We calculated the change in volume per atom and maximum atomic spin moment of 12 nickel-doped crystals with HSE06, using the unnamed plane-wave code. The results are listed below.

```
crystal,crystal structure,defect,change in volume (%),max. spin moment of an atom (μB)
GeO2,P4_12_12,"Ni-doped, cell of 24 atoms",0.200,2.20
GaN,zinc blende,"Ni-doped, cell of 32 atoms",-0.233,1.89
BN,wurtzite,"Ni-doped, cell of 72 atoms",2.078,1.72
CoPtO2,R-3m,"Ni-doped, cell of 28 atoms",0.998,1.69
TiN,rock salt,"Ni-doped, cell of 32 atoms",-0.024,1.63
CuInS2,I-42d,"Ni-doped, cell of 40 atoms",-1.993,1.60
PbSe,rock salt,"Ni-doped, cell of 32 atoms",-0.425,1.57
PbTe,rock salt,"Ni-doped, cell of 32 atoms",-1.042,1.52
TaAlCo2,Heusler,"Ni-doped, cell of 32 atoms",0.307,1.48
Rh3Se8,R-3,"Ni-doped, cell of 33 atoms",0.177,1.42
Li2O,Pnma,"Ni-doped, cell of 48 atoms",1.142,0.95
CuPN2,I-42d,"Ni-doped, cell of 64 atoms",-0.055,0.93
```

In this table the change in volume per atom and the maximum atomic spin moment show no clear relation. The maximum atomic spin moment is largest for Ni-doped GeO2, at 2.20 μB, and smallest for Ni-doped CuPN2, at 0.93 μB.